# The ionisation energy and electron affinity of films that contain gallium

The table summarizes AM05 results from SIESTA for the ionisation energy and electron affinity of 8 films that contain gallium. The structures used here come from a prior relaxation with PBE.

| crystal | crystal structure | film | ionisation energy (eV) | electron affinity (eV) |
|---|---|---|---|---|
| Ga3SbAs2(010) | Imm2 | 6.3 Å | 4.5 | 4.44 |
| GaInAsP(010) | Pmc2_1 | 14.3 Å | 4.7 | 3.91 |
| Ga3B2SbAs4(11-20) | R3m | 7.7 Å | 4.8 | 3.91 |
| AlGa4As5(010) | Cm | 8.2 Å | 4.9 | 3.77 |
| Ga3AlAs4(010) | Cm | 6.1 Å | 5.0 | 4.63 |
| AlGaSbAs(11-20) | R3m | 4.2 Å | 5.1 | 3.47 |
| Al2GaInN4(11-20) | P3m1 | 8.1 Å | 5.3 | 3.98 |
| Al2GaP3(11-20) | P3m1 | 5.8 Å | 5.3 | 4.94 |

Taken as a group, the 5 crystals that contain aluminium show a mean ionisation energy of 5.1 eV. For the remaining crystals the mean is 4.7 eV. No obvious connection between the electron affinity and the ionisation energy emerges from these values.